# Calculated density, volume per atom and band gap for crystals that contain sulfur

Listed here are 11 crystals that contain sulfur together with their density, volume per atom and band gap, which were obtained from PBEsol calculations in VASP. The column of mean atomic masses is derived from the formulas rather than computed.

| crystal | mean atomic mass (u) | density (g/cm³) | volume per atom (Å³) | band gap (eV) |
|---|---|---|---|---|
| CaAl2S4 (I-4) | 32 | 2.396 | 22.0 | 3.8 |
| Zn8Se5S3 (R3m) | 63 | 4.966 | 21.2 | 1.3 |
| Cu2SiGeAs2S2 (R3m) | 55 | 4.761 | 19.3 | 0.0 |
| LiAlS2 (P6_3/mmc) | 25 | 2.116 | 19.2 | 1.9 |
| ZnAg2SiS4 (Pmn2_1) | 55 | 4.510 | 20.1 | 1.3 |
| CoSbS (Pbca) | 71 | 7.251 | 16.2 | 0.3 |
| AlCuS2 (P1) | 39 | 3.540 | 18.1 | 0.8 |
| HgPb3S4 (P3m1) | 119 | 6.275 | 31.4 | 0.6 |
| CaTi2S4 (P2/m) | 38 | 3.268 | 19.2 | 0.0 |
| Cr2CdS4 (spinel) | 49 | 4.368 | 18.7 | 0.2 |
| Cd4Se3S (P3m1) | 90 | 5.452 | 27.4 | 0.6 |

Crystals with a higher density tend to have a higher mean atomic mass as well. An exception is CoSbS: its density (7.251 g/cm³) is higher than that of HgPb3S4 (6.275 g/cm³), yet its mean atomic mass, 71 u, is lower than that of HgPb3S4 (119 u). The lower density of HgPb3S4 compared with CoSbS comes from the volume per atom, which is 31.4 Å³ against 16.2 Å³. This larger volume more than makes up for the heavier atoms of HgPb3S4.